For 8 crystals that contain thallium, the minimum direct gaps given here were calculated with PBE, using Elk. The structural parameters on which these values rest were obtained in an earlier relaxation with PBEsol. No calculation enters the mean atomic mass, which is determined by the formula of each crystal.

```
crystal,structure,mean atomic mass (u),minimum direct gap (eV)
TlBiTeSe,R3m,154.98,0.230
Tl3IBr2,P-6m2,149.97,1.731
TlPbI2Cl,P4/mmm,140.17,1.154
KTlI2,P-3m1,124.32,2.913
Tl4SnS4,P-43m,118.27,1.350
KTlBr2,P-3m1,100.82,3.196
CsTlF2,P4/mmm,93.82,3.422
KTlCl2,P-3m1,78.59,3.685
```

Among the crystals listed, KTlCl2 has the largest minimum direct gap, at 3.685 eV, and TlBiTeSe the smallest, at 0.230 eV. A tendency can be seen for the mean atomic mass to be lower in those crystals whose minimum direct gap is larger.

One departure from this pattern concerns Tl3IBr2 and TlPbI2Cl. The minimum direct gap of Tl3IBr2 is larger (1.731 eV against 1.154 eV), while its mean atomic mass is higher (149.97 u against 140.17 u). For the subset of 3 crystals that contain potassium, the average minimum direct gap amounts to 3.265 eV, whereas the other crystals give an average of 1.577 eV.